We ran PBE calculations in VASP 6.6.1 on 8 crystals of space group P-42m, and what you see in the table are the resulting mean nearest-neighbour distance, formation energy and band gap.

| crystal | mean nearest-neighbour distance (Å) | formation energy (eV/atom) | band gap (eV) |
|---|---|---|---|
| Zn2CdSb2P4 | 2.60 | 0.1721 | 0.0 |
| AlIn7N8 | 2.10 | -0.0658 | 0.0 |
| AlIn7As8 | 2.62 | -0.2677 | 0.0 |
| AlIn7P8 | 2.52 | -0.2791 | 0.7 |
| Zn4TeSeO2 | 2.21 | -0.7727 | 0.0 |
| Na2CuAgI4 | 2.79 | -0.7985 | 1.8 |
| Al5Ga2InN8 | 1.93 | -0.9456 | 2.4 |
| ZrHf2GeO8 | 1.97 | -3.0474 | 3.9 |

In the series AlIn7N8 0.0 eV, AlIn7P8 0.7 eV, AlIn7As8 0.0 eV, one element is swapped for the next one down its group, but the band gap doesn't follow a steady direction. There's a tendency here in the other direction. Where the formation energy is higher, the band gap is usually smaller. If you compare AlIn7P8 with Zn4TeSeO2, it goes against the trend. AlIn7P8 has the higher formation energy (-0.2791 eV/atom against -0.7727 eV/atom), and still its band gap (0.7 eV) is larger than that of Zn4TeSeO2 (0.0 eV).